For 9 films with (110) faces, electron affinity, ionisation energy and band gap were computed. The method was HSE06, and the program was VASP. The table shows the results. Before these calculations, the structures had been relaxed with r2SCAN.

| crystal | crystal structure | film | electron affinity (eV) | ionisation energy (eV) | band gap (eV) |
|---|---|---|---|---|---|
| K2O(110) | antifluorite | 6.7 Å | 1.37 | 3.26 | 1.9 |
| InSb(110) | zinc blende | 6.9 Å | 4.20 | 4.97 | 0.8 |
| Ga2GeS(110) | I-42d | 4.0 Å | 3.42 | 5.51 | 2.1 |
| HgCdTe2(110) | Pmc2_1 | 4.0 Å | 3.66 | 5.64 | 2.0 |
| CuCl(110) | zinc blende | 5.6 Å | 3.54 | 6.59 | 3.0 |
| AuO(110) | P2_1/c | 7.8 Å | 6.38 | 7.11 | 0.7 |
| LaVO4(110) | I4_1/amd | 10.5 Å | 3.74 | 8.15 | 4.4 |
| TiO2(110) | rutile | 6.5 Å | 4.56 | 8.50 | 3.9 |
| GeO2(110) | rutile | 15.6 Å | 5.66 | 9.02 | 3.4 |

Crystals with a larger band gap mostly have a higher ionisation energy as well. Ga2GeS(110) and AuO(110) break the trend. The band gap is larger for Ga2GeS(110) (2.1 eV) than for AuO(110) (0.7 eV). The ionisation energy is lower for Ga2GeS(110) (5.51 eV) than for AuO(110) (7.11 eV). LaVO4(110) and GeO2(110) likewise do not follow the tendency. For LaVO4(110), the band gap is 4.4 eV. For GeO2(110), it is 3.4 eV. The ionisation energy is 8.15 eV for LaVO4(110) and 9.02 eV for GeO2(110). So LaVO4(110) has the larger band gap, but its ionisation energy is lower. The band gap is largest for LaVO4(110) (4.4 eV) and smallest for AuO(110) (0.7 eV).